Entries: 7 films that contain palladium. Columns: work function and net spin moment per atom, as calculated with LDA in SIESTA. Geometries come from an earlier relaxation with PBE.

| crystal | crystal structure | film | work function (eV) | net moment per atom (μB) |
|---|---|---|---|---|
| FePd(11-20) | R-3m | 6.8 Å | 4.474 | 1.667 |
| Co2Pd(11-20) | CdI2 type | 3.9 Å | 4.580 | 1.353 |
| CoPd(11-20) | R-3m | 8.0 Å | 4.760 | 1.117 |
| Fe2CoPd(110) | P4/mmm | 7.8 Å | 4.765 | 1.964 |
| Ni2Pd(101) | I4/mmm | 5.2 Å | 4.789 | 0.605 |
| MnZnPd4(010) | P2_1/m | 6.2 Å | 4.824 | 0.802 |
| Fe6CoPd(010) | – | 8 Å, Pd at the surface | 4.978 | 2.209 |

Fe6CoPd(010) has the largest net spin moment per atom (2.209 μB), Ni2Pd(101) the smallest (0.605 μB). This table shows no consistent relation between the work function and the net spin moment per atom. The 3 crystals that contain iron have a mean net spin moment per atom of 1.947 μB. The others average 0.969 μB. A similar work function does not ensure a similar net spin moment per atom: CoPd(11-20) and Fe2CoPd(110) have 4.760 eV and 4.765 eV, yet 1.117 μB and 1.964 μB.